### Calculated volume per atom, density and lattice parameter c of crystals of space group P4mm that contain nitrogen

This table gives the volume per atom, density and lattice parameter c for 7 crystals of space group P4mm that contain nitrogen. The values come from calculations with PBEsol, done in the unnamed code.

```
crystal    volume per atom (Å³)  density (g/cm³)  c (Å)
Hf2CrWN2                 12.281             14.0  7.498
Nb2CrWN2                 11.567             10.8  7.518
HfTaNb2N4                10.724             11.6  8.945
ZrTi2TaN4                10.291              8.6  8.685
Nb2V2CN3                  9.724              7.3  8.473
Ti3VCN3                   9.214              5.6  8.373
Ti3SiCN3                  9.130              5.1  8.330
```

The density of Hf2CrWN2 is 14.0 g/cm³, the highest in the table. The density of Ti3SiCN3 is 5.1 g/cm³, the lowest. The volume per atom and the density tend to rise together. Where the volume per atom is larger, the density is mostly higher too. Compare Nb2CrWN2 with HfTaNb2N4. The volume per atom is larger for Nb2CrWN2 (11.567 Å³) than for HfTaNb2N4 (10.724 Å³). Still, the density of Nb2CrWN2 is lower, at 10.8 g/cm³ against 11.6 g/cm³. The relation used here is simple. Density equals mean atomic mass over volume per atom. For u and Å³, a factor of 1.6605 converts the result to g/cm³. The 3 crystals that contain carbon have a mean density of 6.0 g/cm³. For the others, the mean is 11.2 g/cm³.